Surface energy and mean nearest-neighbour distance computed for a set of films that contain carbon

Calculations with PET-OMat-S in UPET gave the surface energy and mean nearest-neighbour distance of the 10 films that contain carbon listed here.

```
crystal         crystal structure    film  surface energy (J/m²)  mean nearest-neighbour distance (Å)
HfTa2C3(10-10)              P-3m1  11.0 Å                   3.46                                2.132
TiC(110)                rock salt   9.2 Å                   3.34                                2.087
ZrHfC2(11-20)                R-3m   5.0 Å                   3.33                                2.249
Ta2AlC(11-20)            P6_3/mmc   6.1 Å                   2.63                                2.263
Zr2BC(10-10)                 R-3m   4.8 Å                   2.32                                2.147
TaSi3C4(11-20)               P3m1   4.7 Å                   2.21                                1.851
VInC2(10-10)               P6_3mc  11.8 Å                   1.39                                1.952
SiGeC(11-20)                 P3m1   8.3 Å                   0.91                                1.976
CaBe2CS(11-20)               P3m1   3.4 Å                   0.55                                1.896
Li2CO3(001)                  C2/c   8.7 Å                   0.17                                1.492
```

A larger mean nearest-neighbour distance generally went together with a higher surface energy. Against this tendency, the surface energy of Ta2AlC(11-20) (2.63 J/m²) was lower than that of HfTa2C3(10-10) (3.46 J/m²), even though its mean nearest-neighbour distance was larger (2.263 Å against 2.132 Å). The calculated surface energy was highest for HfTa2C3(10-10) (3.46 J/m²) and lowest for Li2CO3(001) (0.17 J/m²). Averaged over the 3 crystals that contain tantalum, the surface energy was 2.77 J/m². For the remaining crystals the mean was 1.72 J/m².